For 20 crystals that contain lead, the effective electron mass and minimum direct gap were calculated with PBE in GPAW, and the table gathers the results. These calculations start from structures that had already been relaxed with r2SCAN. One column stands apart: the mean atomic mass follows from the composition, not from the calculations. Whether every crystal here can actually be made is a question these calculations cannot answer, and some are known only on paper.

| crystal | structure | electron mass (mₑ) | minimum direct gap (eV) | mean atomic mass (u) |
|---|---|---|---|---|
| Pb2TeS | Pmm2 | 0.21 | 0.545 | 144 |
| PbSbAsO6 | P312 | 0.35 | 2.546 | 56 |
| Ta2Pb3O8 | C2 | 0.81 | 3.205 | 85 |
| SnPbCl2F2 | P4mm | 0.45 | 3.098 | 72 |
| Sr3HfPb2O9 | Cmmm | 0.21 | 0.849 | 67 |
| SnPbBr2F2 | P4mm | 0.41 | 2.263 | 87 |
| Ba2ZrPbO6 | Fm-3m | 0.38 | 2.395 | 67 |
| Pb6SeS5 | P-6m2 | 0.29 | 1.256 | 124 |
| LaTaPb2O6 | C2/m | 0.37 | 2.006 | 83 |
| BaZr2PbO6 | Amm2 | 0.64 | 3.808 | 62 |
| Ba2TiPbO6 | P4/mmm | 0.30 | 1.315 | 63 |
| PbClF | P4/nmm | 0.44 | 3.414 | 87 |
| SnPbI2F2 | P4mm | 0.39 | 1.849 | 103 |
| Pb3As2O8 | C2 | 1.24 | 3.449 | 69 |
| PbBrCl | P4/nmm | 0.49 | 2.825 | 108 |
| Pb6TeSe3S2 | P2 | 0.18 | 0.515 | 139 |
| ZrHfTiPb3O9 | P3m1 | 1.46 | 2.844 | 72 |
| ZrAl2PbO6 | P4/mmm | 0.71 | 2.664 | 45 |
| TaPb2BiO6 | C2/m | 0.45 | 2.151 | 90 |
| ZnPb2Te2Se | P3m1 | 0.19 | 0.898 | 136 |

Across the table, effective electron masses run from 0.18 mₑ for Pb6TeSe3S2 to 1.46 mₑ for ZrHfTiPb3O9. Where the effective electron mass is larger, the minimum direct gap is usually larger too. ZrAl2PbO6 and PbClF do not fit the pattern. The effective electron mass of ZrAl2PbO6, 0.71 mₑ, is larger than that of PbClF, 0.44 mₑ, but its minimum direct gap is smaller: 2.664 eV versus 3.414 eV. Comparing ZrHfTiPb3O9 with BaZr2PbO6 gives one more exception. The larger effective electron mass belongs to ZrHfTiPb3O9, at 1.46 mₑ against 0.64 mₑ, but its minimum direct gap of 2.844 eV is still smaller than the 3.808 eV of BaZr2PbO6. Replacing one element, step by step, by the one below it in the same group lowers the effective electron mass throughout: SnPbCl2F2 0.45 mₑ, SnPbBr2F2 0.41 mₑ, SnPbI2F2 0.39 mₑ. Averaged over the 4 crystals that contain zirconium, the effective electron mass comes to 0.80 mₑ. For the others it is 0.42 mₑ.